## Germanium vacancies compared by density of states near the Fermi level and outward shift of the neighbours

The density of states near the Fermi level and outward shift of the neighbours of 15 germanium vacancies were calculated with the unnamed plane-wave code at the PBEsol level and are collected in the table.

\begin{tabular}{lrrrr}
\hline
crystal & crystal structure & defect & DOS within 0.4 eV of the Fermi level (states/eV per atom) & mean outward shift of neighbours (Å) \\
\hline
LaRhGe3 & Fmm2 & Ge vacancy (5-fold site), +1.2\% biaxial strain in the (110) plane, cell of 24 atoms & 0.4 & 0.032 \\
Sr2LiGe3 & Pnnm & Ge vacancy (4-fold site), cell of 47 atoms & 0.3 & 0.025 \\
Ni7PdSi4Ge4 & Pm & Ge vacancy (next to 6 Ni and 2 Si), cell of 31 atoms & 0.3 & -0.005 \\
GaFe3Ge2 & P6/mmm & Ge vacancy, cell of 35 atoms & 0.6 & -0.006 \\
Hf3Ge2 & P4/mbm & Ge vacancy, cell of 39 atoms & 0.7 & -0.020 \\
RhGe & P2\_13 & Ge vacancy, cell of 31 atoms & 0.5 & -0.050 \\
TiGe2 & Fddd & Ge vacancy, cell of 35 atoms & 0.5 & -0.057 \\
Pt2SiGe & Pmc2\_1 & Ge vacancy, cell of 31 atoms & 0.3 & -0.062 \\
Si5Ge3C2 & Cm & Ge vacancy (site 2 of 3), cell of 29 atoms & 0.2 & -0.368 \\
Ge9Sn & R3m & Ge vacancy (site 6 of 9), cell of 29 atoms & 0.2 & -0.368 \\
Ge7Sn & R3m & Ge vacancy (site 1 of 7), cell of 31 atoms & 0.2 & -0.395 \\
Si5Ge5Pb2 & P3m1 & Ge vacancy (site 5 of 5), cell of 35 atoms & 0.2 & -0.396 \\
Si3Ge2SnC2 & P3m1 & Ge vacancy (site 2 of 2), cell of 31 atoms & 0.2 & -0.461 \\
Si4Ge3C & P-42m & Ge vacancy (site 2 of 2), −3\% biaxial strain in the (001) plane, cell of 31 atoms & 0.3 & -0.552 \\
SiGeSn & P3m1 & Ge vacancy (next to 4 Si), cell of 23 atoms & 0.2 & -0.613 \\
\hline
\end{tabular}

In most cases a crystal with a larger outward shift of the neighbours also has a higher density of states near the Fermi level. Not every pair fits. The Ge vacancy in Si5Ge3C2 has an outward shift of the neighbours of -0.368 Å and the Ge vacancy in Si4Ge3C one of -0.552 Å, yet the density of states near the Fermi level of the Ge vacancy in Si5Ge3C2 (0.2 states/eV per atom) is lower than that of the Ge vacancy in Si4Ge3C (0.3 states/eV per atom).